The following table gives calculated values of density, Debye temperature, formation energy and volume per atom for 6 crystals that contain nitrogen. The calculations were carried out in Quantum ESPRESSO 7.5 at the PBE+D3(BJ) level.

| crystal | structure | density (g/cm³) | elastic Debye temperature (K) | formation energy (eV/atom) | volume per atom (Å³) |
|---|---|---|---|---|---|
| B2PN | Cm | 2.892 | 967.6 | −0.40 | 9.56 |
| Al2PN | R3m | 2.763 | 616.9 | −0.69 | 14.87 |
| AlB2PN2 | Cm | 2.361 | 649.9 | −0.51 | 12.61 |
| ZnSiN2 | R3m | 4.809 | 660.1 | −0.56 | 10.49 |
| AlBPN | R3m | 3.024 | 924.4 | −0.81 | 11.36 |
| InN | zinc blende | 6.771 | 365.4 | 0.03 | 15.80 |

Crystals with a higher Debye temperature tend to have a smaller volume per atom, although the trend is not strict. Not all crystals follow the trend, as AlBPN and ZnSiN2 show. The Debye temperature is higher for AlBPN (924.4 K versus 660.1 K), but the volume per atom of AlBPN, 11.36 Å³, is larger than that of ZnSiN2, 10.49 Å³. At the upper end of the Debye temperature values stands B2PN with 967.6 K, and at the lower end stands InN with 365.4 K. Averaged over the 3 crystals that contain boron, the Debye temperature comes to 847.3 K, compared with 547.5 K for the others.